For 9 crystals of space group R3m, effective electron mass, Young's modulus, minimum optical phonon frequency and maximum zone-centre phonon frequency without LO shift were calculated with PBE+D3(BJ) using GPAW. The results are given below.

| crystal | electron mass (mₑ) | Young's modulus (GPa) | min. optical phonon at Γ (cm⁻¹) | max. phonon at Γ, no LO shift (cm⁻¹) |
|---|---|---|---|---|
| Mg2PI | 0.192 | 28 | 49 | 412.7 |
| MoAsBr | 0.458 | 94 | 145 | 307.9 |
| Sb2TeSeS | 0.122 | 65 | 49 | 211.3 |
| MoS2 | 0.616 | 111 | 286 | 463.7 |
| WS2 | 0.526 | 118 | 296 | 432.8 |
| Mg2PBr | 0.190 | 30 | 55 | 409.4 |
| ZnSiN2 | 0.222 | 235 | 162 | 1007.3 |
| InSbSe3 | 0.203 | 45 | 48 | 204.3 |
| Mg2PCl | 0.190 | 31 | 70 | 406.2 |

A higher Young's modulus mostly goes with a higher minimum optical phonon frequency in this table. Sb2TeSeS and Mg2PCl do not follow this tendency. Sb2TeSeS has the higher Young's modulus (65 GPa against 31 GPa), but its minimum optical phonon frequency is lower (49 cm⁻¹ against 70 cm⁻¹). Mean Young's modulus: 30 GPa for the 3 crystals that contain phosphorus, 111 GPa for the remaining ones.